## Notes on crystals that contain oxygen: mean nearest-neighbour distance and effective hole mass

We look at 8 crystals that contain oxygen in this table. The mean nearest-neighbour distance and effective hole mass were calculated with r2SCAN+rVV10, using VASP 6.6.1.

```
crystal    structure  mean nearest-neighbour distance (Å)  hole mass (mₑ)
RuO4           P-43n                               1.6843            3.46
LaLuAl2O6      P-3m1                               1.9358            2.02
LaAl2BiO6      P-3m1                               1.9575            1.93
CrWO6           Amm2                               1.7131            1.48
RbMgBO3     P6_3/mmc                               1.7432            1.44
GeO           P4/nmm                               2.0538            1.34
Sn5PbO8          P-1                               2.0774            0.85
NbSn2BiO6         R3                               2.0628            0.60
```

Crystals with a larger effective hole mass tend to have a smaller mean nearest-neighbour distance. The tendency does not always hold. For LaLuAl2O6 the effective hole mass is 2.02 mₑ, for CrWO6 it is 1.48 mₑ. The mean nearest-neighbour distance of LaLuAl2O6 is 1.9358 Å, which is larger than the 1.7131 Å of CrWO6.